Maximum zone-centre phonon frequency without LO shift, formation energy and density of states near the Fermi level of crystals of space group Cmmm

Using the unnamed code, the maximum zone-centre phonon frequency without LO shift, formation energy and density of states near the Fermi level were calculated at the PBEsol level for 16 crystals of space group Cmmm, and the values are summarised in the following table.

| crystal | max. phonon at Γ, no LO shift (cm⁻¹) | formation energy (eV/atom) | DOS within 0.2 eV of the Fermi level (states/eV per atom) |
|---|---|---|---|
| Cu3Rh | 279.6 | 0.04 | 0.711 |
| GaIn3P4 | 279.1 | -0.02 | 0.535 |
| TaW7 | 219.6 | -0.03 | 0.402 |
| NbCo2Mo | 282.8 | -0.03 | 0.951 |
| V5Au | 292.5 | -0.05 | 0.947 |
| ZnAu3 | 179.1 | -0.11 | 0.286 |
| HfTaMo4 | 272.2 | -0.14 | 0.512 |
| TiTaMo4 | 266.3 | -0.18 | 0.573 |
| Al3Cu5 | 360.7 | -0.20 | 0.228 |
| Al7Ir | 380.9 | -0.23 | 0.326 |
| CoMoSi4 | 422.6 | -0.28 | 0.607 |
| Al3Au5 | 293.6 | -0.30 | 0.229 |
| HfW2N | 617.9 | -0.40 | 0.707 |
| Ta3NbC4 | 683.5 | -0.67 | 0.331 |
| SrCu2O3 | 608.9 | -1.37 | 0.307 |
| Ti3MoN4 | 618.5 | -1.54 | 0.422 |

Crystals with a higher maximum zone-centre phonon frequency without LO shift generally have a lower formation energy. This tendency is not without exceptions. Cu3Rh has a higher maximum zone-centre phonon frequency without LO shift than ZnAu3 (279.6 cm⁻¹ against 179.1 cm⁻¹), yet its formation energy is higher (0.04 eV/atom against -0.11 eV/atom). Although their maximum zone-centre phonon frequencies without LO shift are nearly equal, at 617.9 cm⁻¹ for HfW2N and 608.9 cm⁻¹ for SrCu2O3, the two crystals differ markedly in formation energy: -0.40 eV/atom against -1.37 eV/atom.